Listed below are the maximum shift of a host atom and density of states near the Fermi level of 12 rhodium vacancies in crystals that contain rhodium. All values were calculated with r2SCAN using the unnamed plane-wave code.

```
crystal    crystal structure                                                                                          defect  max. shift of a host atom (Å)  DOS within 0.4 eV of the Fermi level (states/eV per atom)
PtRh                    R-3m                                                                    Rh vacancy, cell of 31 atoms                          0.070                                                       1.51
Pt5Rh3                I4/mmm  Rh vacancy (next to 10 Pt and 2 Rh), −0.5% biaxial strain in the (001) plane, cell of 31 atoms                          0.053                                                       1.50
Rh                       fcc                                                                    Rh vacancy, cell of 26 atoms                          0.034                                                       1.41
Zr2Rh                 I4/mcm                                                                    Rh vacancy, cell of 23 atoms                          0.032                                                       1.24
RhMo                    R-3m                            Rh vacancy, −1% biaxial strain in the (0001) plane, cell of 31 atoms                          0.031                                                       0.95
RhRu3                  P-6m2                                                                    Rh vacancy, cell of 35 atoms                          0.035                                                       0.90
HfRh3             Cu3Au type                                                                    Rh vacancy, cell of 31 atoms                          0.043                                                       0.89
CaRh2            cubic Laves                                                                    Rh vacancy, cell of 23 atoms                          0.077                                                       0.83
ThAlRh                 P-62m                                            Rh vacancy (next to 6 Al and 3 Th), cell of 26 atoms                          0.078                                                       0.65
LaLuRh6B4             P6/mmm                                                                    Rh vacancy, cell of 35 atoms                          0.143                                                       0.36
NiRhAs                P4/nmm                                                                    Rh vacancy, cell of 23 atoms                          0.135                                                       0.32
LiRh2Si2              P4/mbm                                                                    Rh vacancy, cell of 29 atoms                          0.087                                                       0.25
```

Among the crystals listed, the maximum shift of a host atom is largest for the Rh vacancy in LaLuRh6B4 at 0.143 Å and smallest for the Rh vacancy in RhMo at 0.031 Å. The density of states near the Fermi level mostly decreases as the maximum shift of a host atom increases. An exception is the Rh vacancy in PtRh: its maximum shift of a host atom is larger than that of the Rh vacancy in RhMo (0.070 Å against 0.031 Å), yet its density of states near the Fermi level is higher (1.51 states/eV per atom against 0.95 states/eV per atom).